## Calculated distance to the site's neighbours and maximum gap near the Fermi level for point defects in crystals that contain germanium

For 8 point defects in crystals that contain germanium, the table gives the distance to the site's neighbours and maximum gap near the Fermi level. These values come from calculations with PBEsol, carried out in VASP.

| crystal | crystal structure | defect | mean distance to neighbours (Å) | max. gap near the Fermi level (eV) |
|---|---|---|---|---|
| Si2GeN4 | Pm | Al-doped, cell of 28 atoms | 1.8180 | 3.68 |
| SiGeN2O | Cm | F-doped, cell of 30 atoms | 1.8231 | 3.27 |
| Hf2GeSnO6 | – | Zr-doped, sheet, cell of 30 atoms | 2.0936 | 3.00 |
| Si3GeO8 | Cmmm | 16.7% Sb | 2.0366 | 2.04 |
| Ge3N4 | P31c | S-doped, cell of 28 atoms | 2.3408 | 1.40 |
| GeSnSe4 | I-4 | 20% Al | 2.4055 | 1.08 |
| ScGe2SbSe5 | – | 5% Bi, sheet | 2.8546 | 0.49 |
| GeSn3O8 | Immm | As-doped, cell of 24 atoms | 2.2184 | 0.23 |

As a rule, though not a strict one, the crystals with a larger distance to the site's neighbours are those with a smaller maximum gap near the Fermi level. GeSnSe4 with 20% Al does not fit this tendency: its distance to the site's neighbours is larger than that of As-doped GeSn3O8 (2.4055 Å against 2.2184 Å), yet its maximum gap near the Fermi level is larger (1.08 eV against 0.23 eV). The 3 crystals that contain silicon have a mean maximum gap near the Fermi level of 3.00 eV, the others one of 1.24 eV.